Calculated gap between filled and empty levels and change in volume per atom for rhenium-doped crystals that contain silicon

The table holds calculated gap between filled and empty levels and change in volume per atom. It covers 6 rhenium-doped crystals that contain silicon. The calculations used r2SCAN in the unnamed plane-wave code.

```
crystal	crystal structure	defect	gap between filled and empty levels (eV)	change in volume (%)
SiO2	P3_221	Re-doped, cell of 27 atoms	1.36	6.4
Si3N4	P31c	Re-doped, cell of 28 atoms	0.67	3.1
RuSi	P2_13	Re-doped, cell of 32 atoms	0.00	0.3
SiGe	zinc blende	Re-doped, cell of 54 atoms	0.00	0.3
BaSi2	Pnma	Re-doped, cell of 24 atoms	0.00	-1.0
SiC	P6_3mc	Re-doped, cell of 32 atoms	0.00	2.2
```

Of all entries, Re-doped SiO2 has the largest change in volume per atom: 6.4 %. At the other end is Re-doped BaSi2, with −1.0 %. There is a positive tendency. Where the gap between filled and empty levels is larger, the change in volume per atom is mostly larger too.